# Calculated formation energy, volume per atom and density of crystals of space group Cm that contain germanium

The calculations used PBEsol as implemented in VASP 6.6.1. They were carried out for 17 crystals of space group Cm that contain germanium. The table gives the resulting formation energy, volume per atom and density. Unlike the other columns, the mean atomic mass is fixed by the formula.

| crystal | formation energy (eV/atom) | volume per atom (Å³) | mean atomic mass (u) | density (g/cm³) |
|---|---|---|---|---|
| Pt4Si3Ge | -0.675 | 15.223 | 117 | 12.78 |
| Ge2BiSbSe5 | -0.241 | 25.827 | 97 | 6.22 |
| Ba2MgInSiGe | -0.409 | 30.114 | 86 | 4.73 |
| GeSnSeS | -0.324 | 23.484 | 76 | 5.35 |
| SiGeSn | 0.068 | 25.293 | 73 | 4.80 |
| Si3Ge4Sn3 | 0.068 | 24.986 | 73 | 4.86 |
| Li4La4SiGe5 | -0.744 | 20.834 | 70 | 5.55 |
| Si7Ge3Pb2 | 0.194 | 23.064 | 69 | 4.97 |
| Si4Ge5Pb | 0.108 | 22.947 | 68 | 4.94 |
| TaSi4Ge5 | 0.309 | 22.143 | 66 | 4.92 |
| CuAgGeS3 | -0.291 | 19.674 | 57 | 4.79 |
| Al2Co4SiGe3 | -0.424 | 12.896 | 54 | 6.90 |
| Si2Ge | 0.009 | 20.846 | 43 | 3.42 |
| Si10GeSn | 0.051 | 21.276 | 39 | 3.07 |
| Mg2GeS2O2 | -1.568 | 15.127 | 31 | 3.41 |
| TiSiGeN4 | -0.846 | 9.665 | 29 | 5.02 |
| Si2GeC3 | 0.621 | 12.700 | 27 | 3.59 |

No crystal in the table exceeds the volume per atom of Ba2MgInSiGe, which is 30.114 Å³. None falls below that of TiSiGeN4, which is 9.665 Å³. The table shows a tendency. A larger volume per atom usually comes with a higher mean atomic mass. Compare Si7Ge3Pb2 with Pt4Si3Ge. Si7Ge3Pb2 has the larger volume per atom of the two, 23.064 Å³ against 15.223 Å³. Its mean atomic mass is still lower, 69 u against 117 u. This pair is an exception. Pt4Si3Ge and Mg2GeS2O2 are close in volume per atom, with 15.223 Å³ and 15.127 Å³. They are far apart in mean atomic mass, with 117 u and 31 u.